## The net spin moments per atom of crystals that contain titanium as calculated

The table below lists the net spin moments per atom of 13 crystals that contain titanium, as I calculated them with SCAN in VASP. All calculations start from structures that I relaxed earlier with PBEsol. The mean atomic mass is listed for reference and follows from the formula alone.

```
crystal           net moment per atom (μB)  mean atomic mass (u)
TiCo4Mo (F-43m)                      1.100                    63
TiCo8Mo3 (P-4m2)                     1.038                    67
TiMnO3 (R3c)                         1.000                    30
HfTiMo2O8 (P2/m)                     0.333                    46
TiV3O8 (P2/m)                        0.250                    27
TiF3 (ReO3 type)                     0.250                    26
Ti2VWO8 (C222)                       0.233                    38
TiAlO3 (R3c)                         0.200                    25
Hf2TiWO8 (Cmm2)                      0.167                    60
HfTi2WO8 (Cmm2)                      0.167                    49
HfTi2WO8 (Pmmm)                      0.125                    49
La2TiInO6 (R-3)                      0.100                    54
Hf2TiVO8 (P2)                        0.083                    49
```

The net spin moment per atom and the mean atomic mass do not appear to be related in any clear way here. I split the table into the 3 crystals that contain molybdenum and the others. The mean net spin moment per atom is 0.824 μB for the first group and 0.258 μB for the second. Of the crystals listed, TiCo4Mo has the largest net spin moment per atom (1.100 μB) and Hf2TiVO8 the smallest net spin moment per atom (0.083 μB).